Calculated substitution energy and maximum gap near the Fermi level of point defects in crystals that contain selenium

Each row gives the calculated substitution energy and maximum gap near the Fermi level of one of 11 point defects in crystals that contain selenium (r2SCAN+rVV10, VASP).

<table>
<tr><th>crystal</th><th>crystal structure</th><th>defect</th><th>substitution energy (eV)</th><th>max. gap near the Fermi level (eV)</th></tr>
<tr><td>WMo2Te4Se2</td><td>P-6m2</td><td>V-doped, cell of 36 atoms</td><td>-0.66</td><td>0.427</td></tr>
<tr><td>W2Te2SeS</td><td>P3m1</td><td>Cl-doped, cell of 24 atoms</td><td>0.12</td><td>0.324</td></tr>
<tr><td>WMoTe2Se2</td><td>P3m1</td><td>S-doped, cell of 36 atoms</td><td>-0.42</td><td>0.534</td></tr>
<tr><td>SnSe2</td><td>CdI2 type</td><td>Li-doped, cell of 27 atoms</td><td>1.76</td><td>0.480</td></tr>
<tr><td>HgSe</td><td>P3_221</td><td>Ni-doped, cell of 24 atoms</td><td>0.94</td><td>0.202</td></tr>
<tr><td>ZrSe2</td><td>CdI2 type</td><td>Y-doped, cell of 27 atoms</td><td>-0.09</td><td>0.653</td></tr>
<tr><td>Ge8Se7S</td><td>Pm</td><td>I-doped, cell of 32 atoms</td><td>1.07</td><td>0.977</td></tr>
<tr><td>Ge4SnTe4Se</td><td>R3m</td><td>I-doped, cell of 30 atoms</td><td>0.53</td><td>0.465</td></tr>
<tr><td>GeSe</td><td>Pnma</td><td>Si-doped, cell of 32 atoms</td><td>0.48</td><td>0.966</td></tr>
<tr><td>Ge7SnSe8</td><td>Cm</td><td>Cl-doped, cell of 32 atoms</td><td>0.30</td><td>0.924</td></tr>
<tr><td>InSe</td><td>P6_3/mmc</td><td>Ta-doped, cell of 32 atoms</td><td>5.38</td><td>0.285</td></tr>
</table>

- The largest maximum gap near the Fermi level belongs to I-doped Ge8Se7S (0.977 eV), the smallest to Ni-doped HgSe (0.202 eV).
- Sorting by substitution energy gives no clear order in maximum gap near the Fermi level.
- For the 4 crystals that contain germanium, the maximum gap near the Fermi level averages 0.833 eV. For the others it averages 0.415 eV.

Defects are neutral, and the pure elements serve as the source and sink of atoms.